In the table below are the lattice parameter a, elastic constant C12 and maximum zone-centre phonon frequency without LO shift of 18 crystals of the CsCl type. These values were not taken from elsewhere but calculated by us with PET-MAD-S 1.6 in UPET. The column for mean atomic mass is derived from the formulas alone and required no calculation.

| crystal | a (Å) | C12 (GPa) | mean atomic mass (u) | max. phonon at Γ, no LO shift (cm⁻¹) |
|---|---|---|---|---|
| LuMg | 3.708 | 33.8 | 100 | 219.73 |
| YZn | 3.568 | 45.5 | 77 | 142.41 |
| YCu | 3.464 | 46.5 | 76 | 142.11 |
| YAu | 3.599 | 57.4 | 143 | 96.10 |
| ScAg | 3.422 | 62.8 | 76 | 162.42 |
| LuHg | 3.619 | 64.5 | 188 | 82.91 |
| CdAg | 3.348 | 74.2 | 110 | 128.24 |
| ScRu | 3.195 | 75.2 | 73 | 207.10 |
| MgNi | 3.009 | 82.1 | 41 | 290.80 |
| MgPd | 3.154 | 84.7 | 65 | 240.27 |
| ZnAg | 3.146 | 88.0 | 87 | 152.69 |
| CuHg | 3.188 | 96.5 | 132 | 136.29 |
| CdAu | 3.352 | 99.0 | 155 | 112.75 |
| TiZn | 3.129 | 108.9 | 57 | 226.74 |
| ZnCu | 2.918 | 113.3 | 64 | 209.19 |
| AlNi | 2.863 | 123.6 | 43 | 303.44 |
| GaRu | 2.998 | 141.3 | 85 | 210.67 |
| ZnNi | 2.846 | 150.9 | 62 | 252.72 |

As the elastic constant C12 becomes higher, the lattice parameter a generally becomes smaller, though a few crystals may depart from this pattern. The comparison between CdAu and MgNi runs the other way. Although the elastic constant C12 of CdAu is higher, at 99.0 GPa against 82.1 GPa, its lattice parameter a is larger, at 3.352 Å against 3.009 Å. Likewise, LuHg does not follow the pattern when set beside YCu. Its elastic constant C12 is higher (64.5 GPa compared with 46.5 GPa), while its lattice parameter a is larger (3.619 Å compared with 3.464 Å). The 3 crystals that contain yttrium have a mean elastic constant C12 of 49.8 GPa, against 93.3 GPa for the remaining ones.